Crystals that contain titanium: calculated density and maximum zone-centre phonon frequency without LO shift

The following table reports calculated density and maximum zone-centre phonon frequency without LO shift for 8 crystals that contain titanium, obtained with PET-OMAD-S in UPET. The mean atomic mass listed in the table is not a calculated quantity but follows directly from the chemical formula.

| crystal | density (g/cm³) | mean atomic mass (u) | max. phonon at Γ, no LO shift (cm⁻¹) |
|---|---|---|---|
| TiTaC (P3m1) | 10.109 | 80.28 | 649.26 |
| ZrHfTi2N4 (Cmmm) | 8.294 | 52.68 | 657.29 |
| TiNb7N8 (Cmmm) | 8.107 | 50.64 | 638.83 |
| ZrTiGe2 (Cmmm) | 6.905 | 71.09 | 279.94 |
| Ti3PtSi4 (Pm) | 6.487 | 56.38 | 456.62 |
| HfTiSi4 (Amm2) | 6.285 | 56.45 | 445.91 |
| Ti2AlMo (Heusler) | 5.891 | 54.67 | 342.71 |
| ZrTi2NbSi8 (Amm2) | 4.763 | 42.05 | 449.75 |

The highest maximum zone-centre phonon frequency without LO shift in the table belongs to ZrHfTi2N4 (657.29 cm⁻¹) and the lowest maximum zone-centre phonon frequency without LO shift to ZrTiGe2 (279.94 cm⁻¹). For the majority of entries, a crystal whose density is higher than that of another also has a higher maximum zone-centre phonon frequency without LO shift. Comparing ZrTiGe2 and ZrTi2NbSi8 shows a deviation from this behaviour, since ZrTiGe2 combines a higher density (6.905 g/cm³ against 4.763 g/cm³) with a maximum zone-centre phonon frequency without LO shift that is lower (279.94 cm⁻¹ against 449.75 cm⁻¹).